For 13 crystals of space group R3, the formation energy and mean nearest-neighbour distance were computed with MACE-MPA-0 in MACE 0.3.16. The table shows them. The mean atomic mass in the table is not a calculated result. It follows from the formula.

```
crystal         formation energy (eV/atom)  mean atomic mass (u)  mean nearest-neighbour distance (Å)
Na2Li2TaNb3O12                      −2.657                 35.58                                 1.98
AlGaIn2Se6                          −0.508                 80.02                                 2.59
Y3ScO6                              −3.598                 40.77                                 2.18
MgTi2ZnO6                           −2.801                 28.14                                 1.90
LaSc3O6                             −3.635                 36.98                                 2.11
Na2TaNbO6                           −2.699                 41.58                                 2.03
Si7Ge                                0.146                 33.65                                 2.35
InSnPS6                             −0.164                 50.76                                 2.34
NbAg2BiO6                           −1.308                 61.36                                 2.11
ZnCuSi2O6                           −2.047                 28.11                                 1.83
GaCo4Ge3                            −0.234                 65.42                                 2.38
Lu2AlGaO6                           −3.164                 54.26                                 2.01
InCo4Ge3                            −0.074                 71.06                                 2.41
```

In most cases, the crystal with the higher mean atomic mass also has the larger mean nearest-neighbour distance. Lu2AlGaO6 and Si7Ge go against this. The mean atomic mass of Lu2AlGaO6 is higher (54.26 u against 33.65 u), but its mean nearest-neighbour distance is smaller (2.01 Å against 2.35 Å). The mean nearest-neighbour distance ranges from 1.83 Å for ZnCuSi2O6 to 2.59 Å for AlGaIn2Se6.

These results say nothing about whether every crystal here can be made, and some exist only on paper.